The table lists the formation energy, Debye temperature and Young's modulus of 9 crystals of space group Pm-3m, calculated with PBE in VASP.

```
crystal   formation energy (eV/atom)  elastic Debye temperature (K)  Young's modulus (GPa)
Sc3HfN4                        −1.95                         739.09                    410
La3AlC                         −0.22                         276.64                     87
Ag4Br3Cl                       −0.40                         136.52                     23
Ca4S3O                         −2.20                         483.42                    107
Mg3ZnO4                        −2.37                         756.02                    254
Ca3ZnO4                        −2.49                         603.21                    181
Ca3PI3                         −1.49                         234.89                     49
Ge3PbSe4                       −0.24                         274.27                     90
Sr3SnO                         −1.51                         296.09                     84
```

The highest formation energy in the table belonged to La3AlC (−0.22 eV/atom), the lowest to Ca3ZnO4 (−2.49 eV/atom). Crystals with a higher formation energy mostly had a lower Debye temperature. La3AlC (formation energy −0.22 eV/atom, Debye temperature 276.64 K) and Ag4Br3Cl (formation energy −0.40 eV/atom, Debye temperature 136.52 K) did not fit: the crystal with the higher formation energy had the higher Debye temperature.